# Maximum shift of a host atom, density of states near the Fermi level and maximum atomic spin moment of point defects in crystals that contain vanadium

This table gives 6 point defects in crystals that contain vanadium and their maximum shift of a host atom, density of states near the Fermi level and maximum atomic spin moment. All values come from PBE+D3(BJ) calculations run in VASP.

| crystal | crystal structure | defect | max. shift of a host atom (Å) | DOS within 0.4 eV of the Fermi level (states/eV per atom) | max. spin moment of an atom (μB) |
|---|---|---|---|---|---|
| VWSe2S2 | P3m1 | Se vacancy (next to 3 W), cell of 23 atoms | 0.08 | 0.33 | 0.8 |
| TiVI6 | P-31m | C interstitial, cell of 25 atoms | 0.89 | 0.56 | 2.2 |
| NbVW2S8 | P3m1 | S-on-W antisite (site 2 of 2), cell of 36 atoms | 0.10 | 0.38 | 0.8 |
| VSe2 | CdI2 type | Cu interstitial, cell of 25 atoms | 0.12 | 0.65 | 0.5 |
| TaVSe4 | P-6m2 | Ta vacancy, cell of 23 atoms | 0.09 | 0.53 | 0.8 |
| VWMo2Se8 | P-6m2 | Mo vacancy, cell of 35 atoms | 0.05 | 0.44 | 0.8 |

The table shows a tendency. The higher the density of states near the Fermi level, the larger the maximum shift of a host atom, in most cases. The tendency does not hold for the Cu interstitial in VSe2 and the C interstitial in TiVI6. The density of states near the Fermi level of the Cu interstitial in VSe2 is higher: 0.65 states/eV per atom against 0.56 states/eV per atom. But its maximum shift of a host atom is smaller: 0.12 Å against 0.89 Å.